Calculated with PBE in Quantum ESPRESSO: minimum direct gap and mean nearest-neighbour distance of 11 crystals of space group Pmc2_1.

```
crystal	minimum direct gap (eV)	mean nearest-neighbour distance (Å)
GaInAsP	0.31	2.46
GaAlN2	2.86	1.92
InAlN2	1.24	1.97
TaNbAu2S6	0.20	2.39
TaNbO5	2.73	1.86
YGaN2	1.37	2.04
CaF2	6.67	2.28
TaGaO4	2.98	1.95
Cu2ICl	0.81	2.43
PbSnS2	1.15	2.68
MgZnO2	2.09	1.99
```

- Minimum direct gap and mean nearest-neighbour distance tend to move in opposite directions. A larger minimum direct gap usually comes with a smaller mean nearest-neighbour distance.
- Against the trend, CaF2 has a larger minimum direct gap than InAlN2, 6.67 eV against 1.24 eV, and a mean nearest-neighbour distance that is larger, 2.28 Å against 1.97 Å.
- Of all entries, PbSnS2 shows the largest mean nearest-neighbour distance (2.68 Å) and TaNbO5 the smallest (1.86 Å).